# Calculated ionisation energy, electron affinity and band gap for films with (10-10) faces

The table below lists ionisation energy, electron affinity and band gap for 9 films with (10-10) faces, all calculated with LDA in GPAW 26.7.0. All geometries had been relaxed with PBE before this step.

```
crystal         crystal structure    film  ionisation energy (eV)  electron affinity (eV)  band gap (eV)
BN(10-10)                wurtzite   8.8 Å                     6.7                   2.993          3.670
MgZnO2(10-10)                R-3m   4.4 Å                     4.5                   3.663          0.875
NaS(10-10)                  P-62m  17.7 Å                     4.0                   3.747          0.205
GaP(10-10)               wurtzite  13.4 Å                     5.4                   4.077          1.317
CdTe(10-10)              wurtzite  12.1 Å                     5.5                   4.510          1.028
ZnS(10-10)                 P6_3mc   7.8 Å                     5.3                   4.582          0.677
Si5PbC6(10-10)               P31m  14.4 Å                     6.1                   4.591          1.538
CdSe(10-10)              wurtzite   7.6 Å                     6.0                   4.750          1.247
ZnO(10-10)               wurtzite   8.5 Å                     6.2                   5.249          0.994
```

Of all crystals in the table, BN(10-10) has the largest band gap (3.670 eV) and NaS(10-10) the smallest band gap (0.205 eV). In most cases the crystal with the higher ionisation energy also has the larger band gap. Not every pair follows it. For ZnO(10-10) the ionisation energy is 6.2 eV and for GaP(10-10) it is 5.4 eV, but the band gap of ZnO(10-10) (0.994 eV) is smaller than that of GaP(10-10) (1.317 eV).